Here we look at 12 films with (001) faces. Their density of states near the Fermi level and work function were calculated with PBEsol, using CP2K, and are given in the table. Before these calculations, the crystal structures had been relaxed with PBE.

```
crystal        crystal structure                     film  DOS within 0.2 eV of the Fermi level (states/eV per atom)  work function (eV)
MnFeO2(001)             I4_1/amd                    4.5 Å                                                       0.49                 3.6
Ni3Si2Ge(001)                  –   8 Å, Ge at the surface                                                       0.38                 4.7
NiSi(001)                   Pnma                    8.4 Å                                                       0.53                 4.6
NbNi2Mo(001)                   –  11 Å, Nb at the surface                                                       1.18                 4.2
Ru(001)                      fcc                    9.5 Å                                                       1.51                 5.1
Ta2Au(001)                     –  10 Å, Au at the surface                                                       0.95                 5.2
YAs(001)               rock salt                   17.5 Å                                                       0.11                 4.3
TiTa2C3(001)                Immm                   18.8 Å                                                       0.32                 4.2
Ta3SiGe5(001)                 C2                   13.5 Å                                                       0.54                 4.8
IrMo(001)                   Pmma                    9.7 Å                                                       0.92                 5.3
CoMoSi(001)                 Pnma                   10.4 Å                                                       0.93                 4.5
Au(001)                      fcc                    6.2 Å                                                       0.36                 5.4
```

Knowing the density of states near the Fermi level of a crystal in this table does not tell us much about its work function.